For 8 films with (110) faces I calculated the density of states near the Fermi level and work function with PBE, using VASP, and collected the results below.

```json
[
  {"crystal": "PdPt(110)", "crystal structure": "I4_1/amd", "film": "5.6 Å", "DOS within 0.2 eV of the Fermi level (states/eV per atom)": 2.30, "work function (eV)": 5.213},
  {"crystal": "Fe3Ru2(110)", "crystal structure": "–", "film": "10 Å, Ru at the surface", "DOS within 0.2 eV of the Fermi level (states/eV per atom)": 1.21, "work function (eV)": 5.162},
  {"crystal": "Pt2Rh3Re5(110)", "crystal structure": "–", "film": "10 Å, Pt at the surface", "DOS within 0.2 eV of the Fermi level (states/eV per atom)": 1.19, "work function (eV)": 5.072},
  {"crystal": "Fe2PdPt(110)", "crystal structure": "P4/mmm", "film": "5.8 Å", "DOS within 0.2 eV of the Fermi level (states/eV per atom)": 0.92, "work function (eV)": 4.772},
  {"crystal": "AlNiCu(110)", "crystal structure": "Imm2", "film": "10.5 Å", "DOS within 0.2 eV of the Fermi level (states/eV per atom)": 0.49, "work function (eV)": 4.766},
  {"crystal": "TiRe2Mo(110)", "crystal structure": "Heusler", "film": "8.8 Å", "DOS within 0.2 eV of the Fermi level (states/eV per atom)": 0.87, "work function (eV)": 4.700},
  {"crystal": "Mo5As4(110)", "crystal structure": "I4/m", "film": "20.5 Å", "DOS within 0.2 eV of the Fermi level (states/eV per atom)": 0.55, "work function (eV)": 4.148},
  {"crystal": "Cd2Ni3Sn2(110)", "crystal structure": "C2/m", "film": "8.0 Å", "DOS within 0.2 eV of the Fermi level (states/eV per atom)": 0.66, "work function (eV)": 4.055}
]
```

Of all the crystals here, AlNiCu(110) has the lowest density of states near the Fermi level, 0.49 states/eV per atom, and PdPt(110) the highest, 2.30 states/eV per atom. On the whole, density of states near the Fermi level goes up with work function: where the work function is larger, the density of states near the Fermi level tends to be higher too.

Compare AlNiCu(110) and Cd2Ni3Sn2(110): AlNiCu(110) has a work function of 4.766 eV and Cd2Ni3Sn2(110) one of 4.055 eV, so AlNiCu(110) has the larger work function. Its density of states near the Fermi level is lower, though: 0.49 states/eV per atom for AlNiCu(110), 0.66 states/eV per atom for Cd2Ni3Sn2(110). Averaged over the 3 crystals that contain platinum, the density of states near the Fermi level is 1.47 states/eV per atom. For the rest it is 0.76 states/eV per atom.